Palladium-doped crystals: change in volume per atom and distance to the site's neighbours

All the values in the table below come from calculations, not measurements: EAM in LAMMPS 22 Jul 2025 was used to work out the change in volume per atom and distance to the site's neighbours of 18 palladium-doped crystals.

```
crystal  crystal structure                                                             defect  change in volume (%)  mean distance to neighbours (Å)
Zr3Ag               P4/mmm  Pd-doped, −1% biaxial strain in the (001) plane, cell of 32 atoms                -0.107                           3.1146
Ta                     bcc                                         Pd-doped, cell of 32 atoms                -0.057                           2.8743
Au                     hcp                                         Pd-doped, cell of 36 atoms                -0.391                           2.8723
Ag3Au             P6_3/mmc                                         Pd-doped, cell of 24 atoms                -0.451                           2.8677
Ag5Au                P-3m1                                         Pd-doped, cell of 24 atoms                -0.662                           2.8663
AgAu7                Fm-3m                                         Pd-doped, cell of 32 atoms                -0.423                           2.8633
Al3Ag                 Cmmm                                         Pd-doped, cell of 32 atoms                -0.430                           2.8430
PtMo3                Pm-3n                                         Pd-doped, cell of 32 atoms                 0.107                           2.8251
AlPt3           Cu3Au type                                         Pd-doped, cell of 32 atoms                -0.076                           2.7719
FeNiPt2             P4/mmm                                         Pd-doped, cell of 32 atoms                 1.299                           2.6776
Cu3Au           Cu3Au type                                         Pd-doped, cell of 32 atoms                -0.528                           2.6413
CuPt                  R-3m                                         Pd-doped, cell of 32 atoms                 0.226                           2.6369
Ni3Pt           Cu3Au type                                         Pd-doped, cell of 32 atoms                 1.462                           2.5894
FeNi                  R-3m                                         Pd-doped, cell of 32 atoms                 1.200                           2.5627
CoCu             NiAs type                                         Pd-doped, cell of 36 atoms                 0.905                           2.5561
Ni7Pt                Fm-3m                                         Pd-doped, cell of 32 atoms                 1.281                           2.5560
Fe3Ni13              P-6m2                                         Pd-doped, cell of 48 atoms                 0.832                           2.5476
TaCo2          cubic Laves                                         Pd-doped, cell of 24 atoms                 2.068                           2.4667
```

There is a tendency here: the larger the distance to the site's neighbours, the smaller the change in volume per atom. It does not hold for every pair. Compare Pd-doped Ta with Pd-doped Cu3Au. Although Pd-doped Ta has the larger distance to the site's neighbours of the two (2.8743 Å and 2.6413 Å), its change in volume per atom of -0.057 % is larger than the -0.528 % of Pd-doped Cu3Au. Comparing Pd-doped Zr3Ag with Pd-doped Ag5Au gives another counter-example. Of the two, Pd-doped Zr3Ag has the larger distance to the site's neighbours, 3.1146 Å rather than 2.8663 Å, and yet the change in volume per atom of Pd-doped Zr3Ag, -0.107 %, is larger than the -0.662 % found for Pd-doped Ag5Au.